**Worked example: volume per atom and density of crystals of space group R-3m**

The volume per atom and density of 12 crystals of space group R-3m were calculated with PBE. The program was VASP 6.6.1. The results are in the table. Unlike the other values, the mean atomic mass follows directly from the formula.

| crystal | volume per atom (Å³) | mean atomic mass (u) | density (g/cm³) |
|---|---|---|---|
| Ta2Al5 | 16.61 | 71 | 7.1 |
| Te | 32.84 | 128 | 6.5 |
| CdTeSe3 | 28.62 | 95 | 5.5 |
| SiGe7 | 23.38 | 67 | 4.8 |
| Ba7O | 52.54 | 122 | 3.9 |
| Cs4ErTe | 71.89 | 138 | 3.2 |
| MgSi2N | 15.10 | 24 | 2.6 |
| BeB3P2 | 13.35 | 17 | 2.1 |
| KCl2 | 31.60 | 37 | 1.9 |
| Al4H | 21.53 | 22 | 1.7 |
| K | 71.77 | 39 | 0.9 |
| Li3H2 | 10.07 | 5 | 0.8 |

Sort the crystals by mean atomic mass. The volume per atom then mostly grows as well. So a higher mean atomic mass tends to mean a larger volume per atom. Compare Ta2Al5 and KCl2. The mean atomic mass is higher for Ta2Al5, 71 u against 37 u. Still, the volume per atom of Ta2Al5 is smaller, 16.61 Å³ against 31.60 Å³. Of all the crystals, Cs4ErTe has the largest volume per atom. It is 71.89 Å³. At the other end stands Li3H2, with 10.07 Å³.